### Table of minimum direct gaps for crystals of space group Pmmn

Here we collect the minimum direct gaps of 11 crystals of space group Pmmn. The values come from calculations with HSE06@PBE, run in GPAW. The crystal structures had been relaxed with PBEsol before these calculations. The column for mean atomic mass does not come from the calculations. It is taken from the formula.

| crystal | minimum direct gap (eV) | mean atomic mass (u) |
|---|---|---|
| Pb2SeS | 0.64 | 131.4 |
| Ta2Se5 | 1.78 | 108.1 |
| K3AuGe4 | 1.25 | 75.6 |
| Ta2S5 | 2.07 | 74.6 |
| HfSnS4 | 1.76 | 70.9 |
| Ta2O5 | 4.54 | 63.1 |
| NaTa3O8 | 5.07 | 57.8 |
| ZrHfO4 | 6.28 | 55.6 |
| Mg2Hg2OF6 | 3.63 | 52.7 |
| Nb2O5 | 4.79 | 38.0 |
| CaZnO2 | 4.65 | 34.4 |

The minimum direct gap ranges from 0.64 eV for Pb2SeS to 6.28 eV for ZrHfO4. In most cases, a larger minimum direct gap comes with a lower mean atomic mass. An exception is ZrHfO4. Its minimum direct gap of 6.28 eV is larger than the 4.65 eV of CaZnO2. Its mean atomic mass of 55.6 u is higher than the 34.4 u of CaZnO2. The series Ta2O5 4.54 eV, Ta2S5 2.07 eV, Ta2Se5 1.78 eV changes one element down a group. Its minimum direct gap goes down at each step. Among these crystals, 6 contain oxygen. Their mean minimum direct gap is 4.83 eV. For the rest it is 1.50 eV.